### Crystals of space group C222 that contain selenium and their volume per atom, formation energy and lattice parameter c

Listed here are 13 crystals of space group C222 that contain selenium with their volume per atom, formation energy and lattice parameter c, calculated with PBEsol in VASP 6.6.1.

\begin{tabular}{lrrr}
\hline
crystal & volume per atom (Å³) & formation energy (eV/atom) & c (Å) \\
\hline
ZnCdHgSe3 & 26.4 & -0.46 & 5.92 \\
Zn3Te2Se & 26.0 & -0.47 & 5.93 \\
Hg5TeSe2S2 & 28.6 & -0.17 & 6.13 \\
Cd2TeSe & 31.1 & -0.46 & 6.29 \\
Ti8SeC2S & 15.6 & -0.53 & 6.36 \\
Hg3Te2Se & 32.7 & -0.16 & 6.40 \\
Ge2Se6C & 29.4 & 0.34 & 6.90 \\
ZrHfSi2Se8 & 26.0 & -0.60 & 7.06 \\
Sn2Se6C & 33.0 & 0.30 & 7.22 \\
ZrHfGe2Se8 & 27.2 & -0.53 & 7.22 \\
AlSi2Se6 & 32.3 & -0.18 & 7.69 \\
Sc2In2GeSnSe8 & 24.3 & -0.77 & 7.84 \\
Ge2BiSb3Se8 & 25.8 & -0.19 & 8.03 \\
\hline
\end{tabular}

At 8.03 Å, the lattice parameter c of Ge2BiSb3Se8 is the largest in the set. The lattice parameter c of ZnCdHgSe3 is the smallest, at 5.92 Å. No clear relation between the formation energy and the lattice parameter c is apparent in these data. Crystals that contain tellurium (4 of them) have a mean lattice parameter c of 6.19 Å, compared with 7.14 Å for the others.